Using CP2K with PBE, we computed the densities of states near the Fermi level for a set of 9 crystals of space group I4mm, listed in the table that follows. Before these calculations, all structures had been relaxed with PBEsol. The mean atomic mass in the table is not a calculated result but follows directly from each formula.

| crystal | DOS within 0.2 eV of the Fermi level (states/eV per atom) | mean atomic mass (u) |
|---|---|---|
| LaScNiO4 | 0.27 | 43.8 |
| HgSnPbS3 | 0.12 | 103.8 |
| Hf2NbCN2 | 0.29 | 81.7 |
| TiTaVC3 | 0.43 | 52.6 |
| HfNb2V2N5 | 0.58 | 53.6 |
| Zr2NbCN2 | 0.30 | 52.6 |
| In2Ni3Au | 0.66 | 100.4 |
| Ti2NbCN2 | 0.31 | 38.1 |
| CdSnPbS3 | 0.04 | 89.1 |

The highest density of states near the Fermi level belongs to In2Ni3Au and the lowest density of states near the Fermi level to CdSnPbS3, with 0.66 states/eV per atom and 0.04 states/eV per atom respectively. The mean atomic mass does not follow the density of states near the Fermi level in any obvious way here. A clean group trend shows up in Ti2NbCN2 0.31 states/eV per atom, Zr2NbCN2 0.30 states/eV per atom, Hf2NbCN2 0.29 states/eV per atom. As one element moves down its group, the density of states near the Fermi level goes down each time.